This table contains calculated energy above the bulk, layer spacing and density of states near the Fermi level for 8 sheets that contain selenium. Method: PBE+D3(BJ). Program: GPAW.

| crystal | form | energy above the bulk (J/m²) | layer spacing (Å) | DOS within 0.2 eV of the Fermi level (states/eV per atom) |
|---|---|---|---|---|
| HfSnSe2S2 | 2 layers | 0.38 | 5.9776 | 0.169 |
| Ta2NiSe5 | 2 layers | 0.52 | 6.3768 | 0.198 |
| GeSe2 | 2 layers | 0.39 | 5.9527 | 0.251 |
| TiSe2 | 3 layers | 0.61 | 5.9241 | 0.292 |
| HgSnSe3 | 3 layers | 0.43 | 9.2604 | 0.460 |
| HfTaTe2Se2 | 2 layers | 0.58 | 6.3905 | 0.494 |
| TaSe2 | 5 layers | 0.57 | 6.3554 | 0.580 |
| NiSe | 2 layers | 0.87 | 5.1484 | 1.218 |

- Where the energy above the bulk is higher, the density of states near the Fermi level is mostly higher as well.
- An exception is TiSe2: its energy above the bulk is higher than that of TaSe2 (0.61 J/m² against 0.57 J/m²), but its density of states near the Fermi level is lower (0.292 states/eV per atom against 0.580 states/eV per atom).
- HfSnSe2S2 has the lowest energy above the bulk in the table, at 0.38 J/m². The highest energy above the bulk, 0.87 J/m², is found for NiSe.